The table below lists the c/a ratio, band gap and shortest interatomic distance of 6 crystals of space group P4_2/mnm, as calculated with PBEsol in the unnamed code.

```
crystal    c/a  band gap (eV)  shortest distance (Å)
WTe2     0.542            0.0                   2.66
BAs      0.576            0.6                   2.04
BN       0.577            4.6                   1.53
GaN      0.582            1.9                   1.92
ZnS      0.584            2.2                   2.29
AlN      0.587            3.8                   1.87
```

When the crystals are compared in pairs, the one with the larger c/a ratio usually also has the larger band gap. A counterexample is ZnS, whose c/a ratio (0.584) is larger than that of BN (0.577) but whose band gap (2.2 eV) is smaller than the value for BN (4.6 eV).